Crystals of two elements: minimum optical phonon frequency and linear thermal expansion coefficient at 300 K

This table holds 12 crystals of two elements. Each row gives the minimum optical phonon frequency and linear thermal expansion coefficient at 300 K, calculated with PET-OMAD-S in UPET.

```
crystal    structure  min. optical phonon at Γ (cm⁻¹)  linear thermal expansion at 300 K (×10⁻⁶/K)
VB2           P6/mmm                            459.8                                            5
Be5Pt          F-43m                            272.9                                           11
LiAl3     Cu3Au type                            216.7                                           15
V3Si           Pm-3n                            188.2                                            8
PdGe2       fluorite                            156.2                                           15
Ga2O3           R-3c                            145.6                                            7
TiAl3           Cmmm                            137.2                                           10
ScAl2    cubic Laves                            123.4                                           10
CaH2            Pnma                            121.2                                           16
Si7Ge          P-43m                            110.0                                            2
Al3Pd5          Cmmm                             57.6                                           12
In2Se3          R-3c                             41.6                                           10
```

The linear thermal expansion coefficient at 300 K of CaH2 is 16 ×10⁻⁶/K. This is the largest value here. The smallest value belongs to Si7Ge, at 2 ×10⁻⁶/K. Compare the linear thermal expansion coefficient at 300 K with the minimum optical phonon frequency. No clear trend links them in this set.